Calculated values of volume per atom, density and formation energy follow for 10 crystals that contain copper. Method: r2SCAN+D3(BJ). Program: VASP 6.6.1.

```
crystal      structure  volume per atom (Å³)  density (g/cm³)  formation energy (eV/atom)
CuSe          wurtzite                  19.7              6.0                       -0.14
CdCu2SnO4         I4mm                  12.4              7.1                       -0.87
Cu2TeS            P4mm                  19.1              6.2                       -0.14
CuSnO2          P4/nmm                  14.1              6.3                       -0.98
CuS           P6_3/mmc                  16.4              4.8                       -0.33
Ca3Cu2Cl2O4     I4/mmm                  14.1              4.1                       -2.28
CuSe          P6_3/mmc                  19.5              6.1                       -0.16
CuGeO3            Pmma                  11.7              5.2                       -1.39
Al2CuO4         spinel                   9.3              4.6                       -2.58
Zn3Cu2Cl2O4     I4/mmm                  11.9              5.8                       -0.85
```

CuSe (wurtzite) has the largest volume per atom in the table, at 19.7 Å³. Al2CuO4 has the smallest, at 9.3 Å³. In most cases, a higher formation energy goes with a larger volume per atom.

Zn3Cu2Cl2O4 and Ca3Cu2Cl2O4 do not fit. With -0.85 eV/atom against -2.28 eV/atom, Zn3Cu2Cl2O4 has the higher formation energy. Its volume per atom, 11.9 Å³, is nonetheless smaller than that of Ca3Cu2Cl2O4, 14.1 Å³. The 6 crystals that contain oxygen have a mean volume per atom of 12.2 Å³. The others average 18.7 Å³.

Some of these crystals exist only on paper. Calculations like these do not show which ones can be made.